### Formation energy, density and maximum atomic spin moment for a set of crystals of space group P3m1

The calculations used PBEsol in VASP and cover 8 crystals of space group P3m1. For each, the table gives the formation energy, density and maximum atomic spin moment.

| crystal | formation energy (eV/atom) | density (g/cm³) | max. spin moment of an atom (μB) |
|---|---|---|---|
| MgCdCoO3 | -1.404 | 5.2 | 2.57 |
| Mn2FeSe2S | -0.243 | 6.3 | 3.81 |
| Cr5FeTe3Se3 | -0.047 | 7.0 | 3.21 |
| Co6Pd2SiGe3 | -0.264 | 9.4 | 0.39 |
| TiNb2Co8W | -0.185 | 10.3 | 0.36 |
| Zr2Ta3CrN6 | -1.145 | 11.0 | 2.25 |
| CoNi2Cu2Pt | 0.056 | 11.8 | 1.67 |
| Ta3NbCo8 | -0.242 | 12.6 | 0.07 |

The maximum atomic spin moment mostly decreases as the density increases, so a higher density usually means a smaller maximum atomic spin moment. A departure from this pattern appears for Zr2Ta3CrN6 and Co6Pd2SiGe3. The density is higher for Zr2Ta3CrN6 (11.0 g/cm³) than for Co6Pd2SiGe3 (9.4 g/cm³), yet the maximum atomic spin moment is larger for Zr2Ta3CrN6 (2.25 μB) than for Co6Pd2SiGe3 (0.39 μB). Ta3NbCo8 shows the highest density, 12.6 g/cm³. At the other end, MgCdCoO3 has the lowest density, 5.2 g/cm³.